### Fermi velocity and density of states near the Fermi level of crystals that contain titanium

The Fermi velocity and density of states near the Fermi level of 10 crystals that contain titanium were calculated with LDA in VASP 6.6.1 and are listed below. Structural relaxation was done separately, with PBEsol. The mean atomic mass is not a calculated result. It follows from the formula.

```
crystal  structure  mean Fermi velocity (×10⁵ m/s)  DOS within 0.2 eV of the Fermi level (states/eV per atom)  mean atomic mass (u)
TiN      rock salt                            7.21                                                      0.408                    31
ZrTiN2        R-3m                            6.75                                                      0.389                    42
TiNbN2       P-6m2                            3.74                                                      0.456                    42
TiVSiGe         Pm                            3.29                                                      0.677                    50
HfTiN2       P-3m1                            4.25                                                      0.416                    64
TiWC          P3m1                            2.16                                                      0.396                    81
TiTaGe2     P4/mmm                            4.03                                                      0.598                    94
TiTaRu2     P4/mmm                            3.44                                                      0.787                   108
TiW         P2_1/m                            3.35                                                      1.205                   116
TiW2          Fmmm                            4.65                                                      0.989                   139
```

In most cases, the crystal with the higher mean atomic mass also has the higher density of states near the Fermi level. TiWC and TiNbN2 go against this. TiWC has the higher mean atomic mass (81 u against 42 u), yet its density of states near the Fermi level is lower: 0.396 states/eV per atom against 0.456 states/eV per atom. Range of the density of states near the Fermi level: from 0.389 states/eV per atom for ZrTiN2 to 1.205 states/eV per atom for TiW.